### Lattice parameter a, band gap and formation energy of crystals of space group R32

Each row of the table belongs to one of 15 crystals of space group R32 and gives lattice parameter a, band gap and formation energy, calculated with LDA in SIESTA.

| crystal | a (Å) | band gap (eV) | formation energy (eV/atom) |
|---|---|---|---|
| Ta2VN3 | 4.935 | 0.00 | -1.8385 |
| VW2N3 | 4.854 | 0.00 | -1.1889 |
| VMo2N3 | 4.848 | 0.00 | -1.2852 |
| Ta3CN2 | 5.083 | 0.00 | -1.3640 |
| YAl5N6 | 5.865 | 2.59 | -1.7674 |
| ScInO3 | 5.379 | 2.85 | -2.9498 |
| Mo3PC2 | 5.211 | 0.00 | -0.2136 |
| ScAlO3 | 5.031 | 4.35 | -3.7788 |
| AlInO3 | 5.177 | 2.54 | -2.6197 |
| Ni3S2 | 5.599 | 0.00 | -0.5345 |
| ScAl5N6 | 5.793 | 2.69 | -1.8894 |
| Sc2PbB2O7 | 5.130 | 4.11 | -2.9722 |
| CdSnO3 | 5.552 | 0.35 | -1.7866 |
| Al5BN6 | 5.382 | 3.85 | -1.6604 |
| Mo3P2C | 5.383 | 0.00 | -0.4208 |

In most cases, the formation energy is lower where the band gap is larger. Al5BN6 runs against this: its band gap is larger than that of AlInO3 (3.85 eV against 2.54 eV), yet its formation energy, -1.6604 eV/atom, is higher than the -2.6197 eV/atom of AlInO3. A mean band gap of 3.50 eV belongs to the 4 crystals that contain scandium. For the remaining crystals it is 0.85 eV.